Films that contain oxygen and their band gap and ionisation energy

We calculated the band gap and ionisation energy of 9 films that contain oxygen with PBEsol in VASP. The results are collected in the table below.

| crystal | crystal structure | film | band gap (eV) | ionisation energy (eV) |
|---|---|---|---|---|
| Ga2O3(0001) | R-3c | 9.0 Å | 2.872 | 6.94 |
| Sc2SeSO(11-20) | P6_3mc | 5.3 Å | 1.513 | 5.11 |
| CdTiO3(10-11) | R-3 | 8.7 Å | 2.673 | 6.21 |
| ScInO3(11-20) | P3m1 | 8.4 Å | 2.134 | 5.94 |
| Si6SO11(10-11) | – | 14 Å, S at the surface | 1.253 | 6.48 |
| AlGaCu2O4(11-20) | P-3m1 | 7.3 Å | 0.967 | 4.75 |
| SrCaO2(11-20) | P-6m2 | 5.1 Å | 0.900 | 2.46 |
| NbGaO4(110) | C2/m | 7.2 Å | 3.542 | 7.36 |
| Zn3CdO4(100) | – | 11 Å, Cd at the surface | 0.655 | 5.59 |

Of all crystals in the table, NbGaO4(110) has the highest ionisation energy and SrCaO2(11-20) the lowest. In general, the ionisation energy is higher where the band gap is larger, although there are exceptions.

ScInO3(11-20) and Si6SO11(10-11) do not follow this tendency. ScInO3(11-20) has the larger band gap (2.134 eV against 1.253 eV), but its ionisation energy is lower (5.94 eV against 6.48 eV). AlGaCu2O4(11-20) and Zn3CdO4(100) break the tendency too. The band gap of AlGaCu2O4(11-20) is larger, at 0.967 eV compared with 0.655 eV for Zn3CdO4(100), but its ionisation energy is lower, at 4.75 eV compared with 5.59 eV.